## Data for crystals of space group Fmm2: calculated lattice parameter b and phonon-limited resistivity at 300 K

We calculated the lattice parameter b and phonon-limited resistivity at 300 K of 12 crystals of space group Fmm2 with PBEsol. The calculations were run in the unnamed plane-wave code, and the results are collected in the table below.

| crystal | b (Å) | resistivity from phonons at 300 K (μΩ cm) |
|---|---|---|
| ZrHfTa2Si2 | 9.0633 | 26.9 |
| ZrTa3Si2 | 8.8648 | 31.4 |
| HfTa3Si2 | 8.8385 | 31.9 |
| Zr3MoSi2 | 8.7805 | 40.4 |
| ZrTa2MoSi2 | 8.7447 | 46.1 |
| Ta3NbSi2 | 8.6816 | 38.9 |
| TiTa3Si2 | 8.6709 | 32.5 |
| Ta3WSi2 | 8.5520 | 45.9 |
| Ta3MoSi2 | 8.5511 | 49.9 |
| Ti3MoSi2 | 8.3731 | 39.3 |
| V3WSi2 | 8.1422 | 64.5 |
| V3MoSi2 | 8.1240 | 61.6 |

The phonon-limited resistivity at 300 K ranges from 26.9 μΩ cm for ZrHfTa2Si2 to 64.5 μΩ cm for V3WSi2. As a rule, crystals with a larger lattice parameter b have a lower phonon-limited resistivity at 300 K, though the tendency is not strict. One exception is Zr3MoSi2. Its lattice parameter b is larger than that of TiTa3Si2 (8.7805 Å against 8.6709 Å), yet its phonon-limited resistivity at 300 K is higher (40.4 μΩ cm against 32.5 μΩ cm). ZrTa2MoSi2 and Ti3MoSi2 likewise go against the tendency. Of the two, ZrTa2MoSi2 has the larger lattice parameter b (8.7447 Å, compared with 8.3731 Å for Ti3MoSi2), and still its phonon-limited resistivity at 300 K of 46.1 μΩ cm is higher than the 39.3 μΩ cm of Ti3MoSi2. Consider TiTa3Si2 32.5 μΩ cm, ZrTa3Si2 31.4 μΩ cm, HfTa3Si2 31.9 μΩ cm. One element moves down its group while the rest stay the same, yet the phonon-limited resistivity at 300 K goes up at some steps and down at others. Of the crystals listed, 8 contain tantalum. Their mean phonon-limited resistivity at 300 K is 37.9 μΩ cm, while that of the others is 51.5 μΩ cm.